**Formation energy and bulk modulus in crystals of space group P4/mmm**

This table covers 7 crystals of space group P4/mmm. For each, it gives the formation energy and bulk modulus. We calculated them with PET-MAD-S 1.6 in UPET.

```
crystal,formation energy (eV/atom),bulk modulus (GPa)
SrLi4Se2Br2,-1.70,25
Ga2Ru,-0.35,120
HfGeN2,-0.64,216
Na2ClF,-2.40,34
Sc2PCl3,-1.91,67
CsWN2F,-0.78,143
TaNb2AlW4,0.00,208
```

In most cases, a higher bulk modulus comes with a higher formation energy. HfGeN2 and Ga2Ru break the pattern. The bulk modulus is 216 GPa for HfGeN2 and 120 GPa for Ga2Ru. The formation energy is -0.64 eV/atom for HfGeN2 and -0.35 eV/atom for Ga2Ru, so that of HfGeN2 is lower. The bulk modulus ranges from 25 GPa for SrLi4Se2Br2 to 216 GPa for HfGeN2. The calculations say nothing about whether these crystals can be made. Some of them exist only on paper.